**Point defects in crystals that contain silicon: density of states near the Fermi level, distance to the site's neighbours and change in volume per atom**

The following table collects calculated values of the density of states near the Fermi level, distance to the site's neighbours and change in volume per atom for 10 point defects in crystals that contain silicon. Each value was obtained with PBEsol, as implemented in GPAW.

| crystal | crystal structure | defect | DOS within 0.4 eV of the Fermi level (states/eV per atom) | mean distance to neighbours (Å) | change in volume (%) |
|---|---|---|---|---|---|
| BaAlSi | P-6m2 | 25% Ga | 0.547 | 2.513 | 2.1 |
| V5SiB2 | I4/mcm | 12.5% Cl | 0.432 | 2.307 | 1.3 |
| WSiC2 | P3m1 | 6.25% P | 0.315 | 2.247 | 2.8 |
| Ti3VSi8 | C222 | Hf-doped, cell of 24 atoms | 0.306 | 2.722 | 1.9 |
| PdPtSiGe | Pmn2_1 | 12.5% Ga | 0.264 | 2.664 | -0.2 |
| CoNi3Si8 | Pm-3m | 6.25% Al | 0.186 | 2.370 | 0.4 |
| Pt2Ir2Si3Ge | Pm | 8.33% As | 0.181 | 2.621 | 0.7 |
| Si8Ge7C | Amm2 | 14.3% As | 0.142 | 2.400 | -0.3 |
| Si3Sn | Pmma | 25% Ga | 0.085 | 2.548 | -2.5 |
| Si4GeSn2C5 | Cm | 12.5% B | 0.079 | 1.744 | -3.3 |

The density of states near the Fermi level and the change in volume per atom tend to increase together. The tendency does not hold for PdPtSiGe with 12.5% Ga and Pt2Ir2Si3Ge with 8.33% As. Of the two, PdPtSiGe with 12.5% Ga has the higher density of states near the Fermi level, at 0.264 states/eV per atom compared with 0.181 states/eV per atom. Its change in volume per atom, however, is smaller: -0.2 % compared with 0.7 %. The change in volume per atom ranges from -3.3 % for Si4GeSn2C5 with 12.5% B to 2.8 % for WSiC2 with 6.25% P.